# The change in volume per atom and distance to the site's neighbours of point defects in crystals that contain manganese

Each of the 19 point defects in crystals that contain manganese below appears with its change in volume per atom and distance to the site's neighbours. The values come from calculations with PET-OMat-S in UPET.

```
crystal,crystal structure,defect,change in volume (%),mean distance to neighbours (Å)
MnSi2O5,C2/c,"Ga-doped, cell of 32 atoms",4.715,1.8267
Mn2Co3Ni3,P-4m2,16.7% Zn,2.447,2.5553
CaMnO3,Pnma,8.33% N,1.477,1.9610
LaMn2Ge2,I4/mmm,"Al-doped, cell of 25 atoms",0.478,2.4749
MgMn2O4,I4_1/a,12.5% N,-0.425,1.9734
MnTe2,Pa-3,"As-doped, cell of 24 atoms",0.719,2.5907
Mn3Si,Fm-3m,4.17% Co,-0.010,2.4370
Na2Mn2SbAs,P4mm,"Zr-doped, cell of 24 atoms",-2.038,2.8863
MnB2,P6/mmm,"Ni-doped, cell of 24 atoms",0.212,2.2703
MnFe2Ni5Pt4,P4mm,20% Au,5.819,2.7087
Mn2AlInGe2,P4mm,12.5% Si,-0.997,2.6656
MnCoTe,half-Heusler,"Zn-doped, cell of 24 atoms",4.065,2.7048
MnS2,Pa-3,12.5% Fe,-0.568,2.2735
MnIn2FeO6,P-6m2,"Hg-doped, cell of 30 atoms",1.079,2.4002
MnFe2Ni9,P4/mmm,5.56% Co,-0.052,2.5022
Mn5Si3,P6_3/mcm,10% Co,0.082,2.3739
MnCo2Si,Heusler,"Ga-doped, cell of 32 atoms",0.660,2.4883
KMn2As2,I4/mmm,"Cu-doped, cell of 25 atoms",-0.551,2.4541
Ti2MnOs,Heusler,"Zn-doped, cell of 32 atoms",0.708,2.7006
```

The change in volume per atom and the distance to the site's neighbours show no clear relation in this table.